Ionisation energy, minimum direct gap and electron affinity across films with (11-20) faces that contain selenium

The table lists ionisation energy, minimum direct gap and electron affinity for 15 films with (11-20) faces that contain selenium. All values were calculated with r2SCAN in VASP. Before these calculations, the structures had been relaxed with PBE.

```
crystal,crystal structure,film,ionisation energy (eV),minimum direct gap (eV),electron affinity (eV)
Hg2TeSe(11-20),P3m1,9.1 Å,5.519,0.95,4.570
HgCdSe2(11-20),P3m1,6.6 Å,5.953,1.63,4.333
Cd3SeS2(11-20),P3m1,8.5 Å,6.176,1.95,4.228
Ge2SnTeSe2(11-20),P3m1,8.3 Å,5.019,1.07,4.062
Cd2HgSeS2(11-20),P3m1,4.3 Å,6.012,2.04,3.976
Sn3Te2Se(11-20),P-3m1,4.5 Å,4.896,1.30,3.703
Zn2SeS(11-20),R3m,7.9 Å,6.198,2.60,3.597
Pb2TeSe(11-20),R-3m,4.5 Å,4.990,1.66,3.402
MgPbTeSe(11-20),R3m,8.5 Å,5.308,2.11,3.380
Pb3TeSeS(11-20),P3m1,4.4 Å,5.038,1.88,3.221
Pb3Se2S(11-20),P-3m1,4.3 Å,5.030,2.09,3.099
Ca2Zn2SeS3(11-20),P3m1,8.3 Å,5.396,2.85,2.545
La2Se2S(11-20),P-6m2,9.3 Å,4.061,1.55,2.512
NaLaSeO(11-20),R3m,8.0 Å,4.821,2.86,1.958
Li3LaSeC(11-20),P3m1,10.1 Å,2.917,1.43,1.689
```

The ionisation energy ranges from 2.917 eV for Li3LaSeC(11-20) to 6.198 eV for Zn2SeS(11-20). Crystals with a larger electron affinity mostly have a higher ionisation energy as well. Sn3Te2Se(11-20) and Ca2Zn2SeS3(11-20) are one exception. The electron affinity of Sn3Te2Se(11-20) is larger (3.703 eV against 2.545 eV). But its ionisation energy is lower (4.896 eV against 5.396 eV). Hg2TeSe(11-20) versus Zn2SeS(11-20) is likewise an exception. Electron affinity: 4.570 eV for Hg2TeSe(11-20), 3.597 eV for Zn2SeS(11-20). So Hg2TeSe(11-20) has the larger electron affinity. Ionisation energy: 5.519 eV for Hg2TeSe(11-20), 6.198 eV for Zn2SeS(11-20). So its ionisation energy is lower. Consider the 3 crystals that contain lanthanum. On average their ionisation energy is 3.933 eV. The remaining crystals average 5.461 eV. Compare Ca2Zn2SeS3(11-20) and La2Se2S(11-20). The electron affinity is almost equal (2.545 eV, 2.512 eV). The ionisation energy is not (5.396 eV, 4.061 eV).